Table of band gap and formation energy for crystals that contain oxygen

Listed here are 18 crystals that contain oxygen and their band gap and formation energy, each value calculated by GPAW 26.7.0 with PBE.

```
crystal    structure  band gap (eV)  formation energy (eV/atom)
V2CuO6          C2/m          0.604                       −1.85
HfCd4SnO8       P2/m          0.870                       −1.66
Sr2NbBiO6       Pmm2          1.501                       −2.37
TaNbV2O8        Imm2          0.000                       −2.54
In2CdSnO6      P-6m2          0.000                       −1.28
NbVO4           Pmmm          0.000                       −2.43
TaV2PO10          Pm          1.175                       −2.16
ZrTi3O8        P-42m          2.428                       −3.02
HfSi2SnO8        P-4          3.606                       −2.47
FeCoO3           R-3          0.000                       −1.06
ZnCd5O6         C2/m          0.000                       −1.02
LaYNb2O8          C2          3.755                       −3.17
Na2CoSnO4       C2/m          0.310                       −1.42
TiInO3           R3c          0.000                       −2.11
Ni2SiO4       spinel          1.030                       −1.45
GeSnS2O2        Cmmm          0.000                       −0.71
MgCd2TeO6      Fm-3m          0.000                       −1.22
ZrSi3O8         P2/m          1.325                       −2.61
```

Band gap tends to be smaller where formation energy is higher. Ni2SiO4 and TaNbV2O8 go against this: Ni2SiO4 has the higher formation energy (−1.45 eV/atom against −2.54 eV/atom) but the larger band gap (1.030 eV against 0.000 eV).